With VASP, the degree of spin polarisation near the Fermi level, mean nearest-neighbour distance, maximum atomic spin moment and density of states near the Fermi level were computed at the TM level for 13 crystals of two elements, which are collected in the following table.

| crystal | degree of spin polarisation (%) | mean nearest-neighbour distance (Å) | max. spin moment of an atom (μB) | DOS within 0.2 eV of the Fermi level (states/eV per atom) |
|---|---|---|---|---|
| MnTe (zinc blende) | 66.71 | 2.72 | 4.37 | 0.351 |
| Fe2Si (P-3m1) | 84.05 | 2.36 | 2.58 | 0.445 |
| MnCd2 (P4/mmm) | 40.89 | 2.76 | 3.54 | 0.591 |
| MnSn2 (P4/mmm) | 7.43 | 2.76 | 3.04 | 0.625 |
| FeCo (CsCl type) | 55.48 | 2.44 | 2.79 | 0.659 |
| MnZn2 (P4/mmm) | 49.36 | 2.52 | 3.01 | 0.671 |
| VAu (P4/nmm) | 17.98 | 2.66 | 0.69 | 0.750 |
| FePd3 (Cu3Au type) | 48.89 | 2.71 | 3.31 | 0.786 |
| CoCu (CsCl type) | 61.47 | 2.42 | 1.53 | 0.870 |
| AlFe3 (Fm-3m) | 50.34 | 2.46 | 2.34 | 0.875 |
| MnAl (CsCl type) | 82.80 | 2.53 | 1.90 | 0.976 |
| Ni3Pt (Cu3Au type) | 68.81 | 2.55 | 0.76 | 1.380 |
| CoNi (CsCl type) | 77.57 | 2.40 | 1.80 | 1.479 |

Crystals with a larger maximum atomic spin moment tend to have a lower density of states near the Fermi level. Against this tendency, the density of states near the Fermi level of FePd3 (0.786 states/eV per atom) is higher than that of Fe2Si (0.445 states/eV per atom), even though the maximum atomic spin moment of FePd3 (3.31 μB) is larger than that of Fe2Si (2.58 μB). Among the listed crystals, the density of states near the Fermi level of CoNi is highest and that of MnTe is lowest, with 1.479 states/eV per atom and 0.351 states/eV per atom respectively.